### Calculated transverse speed of sound, mean nearest-neighbour distance, Poisson's ratio and minimum optical phonon frequency for crystals of space group Fmm2 that contain germanium

With MACE-MPA-0 in MACE 0.3.16, the transverse speed of sound, mean nearest-neighbour distance, Poisson's ratio and minimum optical phonon frequency were calculated for 9 crystals of space group Fmm2 that contain germanium. The results are listed in the table.

| crystal | transverse speed of sound (km/s) | mean nearest-neighbour distance (Å) | Poisson's ratio | min. optical phonon at Γ (cm⁻¹) |
|---|---|---|---|---|
| Mo3Si4Ge2 | 4.716 | 2.604 | 0.202 | 147.0 |
| W3Si5Ge | 4.290 | 2.605 | 0.231 | 119.7 |
| W3Si4Ge2 | 4.012 | 2.609 | 0.226 | 111.6 |
| WSiGe | 3.789 | 2.621 | 0.219 | 105.3 |
| Ta3Si4Ge2 | 3.320 | 2.704 | 0.232 | 91.5 |
| W5Si7Ge3 | 4.047 | 2.609 | 0.228 | 91.1 |
| Ta10Si3Ge3 | 3.073 | 2.603 | 0.282 | 90.4 |
| W3SiGe5 | 3.421 | 2.652 | 0.203 | 88.4 |
| Mo10Si3Ge3 | 3.279 | 2.525 | 0.323 | 78.0 |

- Of all entries, the Poisson's ratio of Mo10Si3Ge3 is highest (0.323). That of Mo3Si4Ge2 is lowest (0.202).
- Crystals with a higher transverse speed of sound mostly have a lower Poisson's ratio. This is a tendency, not a strict rule.
- W3Si5Ge is an exception. Its transverse speed of sound is higher than that of W3SiGe5 (4.290 km/s against 3.421 km/s). Yet its Poisson's ratio, 0.231, is higher than that of W3SiGe5, 0.203.
- The transverse speed of sound is almost equal for Ta3Si4Ge2 (3.320 km/s) and Mo10Si3Ge3 (3.279 km/s). The Poisson's ratio, however, is 0.232 for Ta3Si4Ge2 and 0.323 for Mo10Si3Ge3.